Each of the 9 lithium interstitials in crystals that contain oxygen in the table has been treated with PBEsol in VASP 6.6.1, and the maximum shift of a host atom and defect formation energy given there are the results of these calculations.

| crystal | crystal structure | defect | max. shift of a host atom (Å) | defect formation energy (eV) |
|---|---|---|---|---|
| Li2IrReO6 | R3 | Li interstitial, cell of 41 atoms | 0.534 | -1.72 |
| BaSnO3 | cubic perovskite | Li interstitial, cell of 36 atoms | 0.371 | 0.27 |
| MgZnO2 | R-3m | Li interstitial, cell of 29 atoms | 0.335 | 2.81 |
| BaTi2PbO6 | I4mm | Li interstitial, cell of 31 atoms | 0.305 | 0.03 |
| Hf2SiGeO8 | I-4 | Li interstitial, cell of 25 atoms | 0.251 | 1.61 |
| BaO2 | Immm | Li interstitial, −1.6% biaxial strain in the (100) plane, cell of 25 atoms | 0.217 | 1.18 |
| YTaO4 | P2/c | Li interstitial, cell of 25 atoms | 0.196 | 1.00 |
| SnO2 | I4/m | Li interstitial, cell of 37 atoms | 0.120 | -2.20 |
| YScTa2O8 | P2 | Li interstitial, cell of 25 atoms | 0.118 | 0.64 |

Within this set, the Li interstitial in Li2IrReO6 shows the largest maximum shift of a host atom and the Li interstitial in YScTa2O8 the smallest. No clear relation between defect formation energy and maximum shift of a host atom emerges from this table.